### Fermi velocity and Poisson's ratio of crystals that contain lanthanum

Calculated Fermi velocity and Poisson's ratio of 8 crystals that contain lanthanum. Method PBE, program VASP 6.6.1.

| crystal | mean Fermi velocity (×10⁵ m/s) | Poisson's ratio |
|---|---|---|
| LaSe (rock salt) | 6.5 | 0.30 |
| LaO (rock salt) | 6.8 | 0.28 |
| Li2LaSn (Heusler) | 6.2 | 0.23 |
| LaSc3 (Fm-3m) | 2.3 | 0.33 |
| LaTl3 (Cu3Au type) | 5.9 | 0.31 |
| LaAu3 (P4/mmm) | 6.5 | 0.42 |
| Li2LaPb (Heusler) | 5.6 | 0.24 |
| LaMg (CsCl type) | 3.4 | 0.25 |

Fermi velocity and Poisson's ratio show no clear relation in this table. Poisson's ratio ranges from 0.23 for Li2LaSn to 0.42 for LaAu3.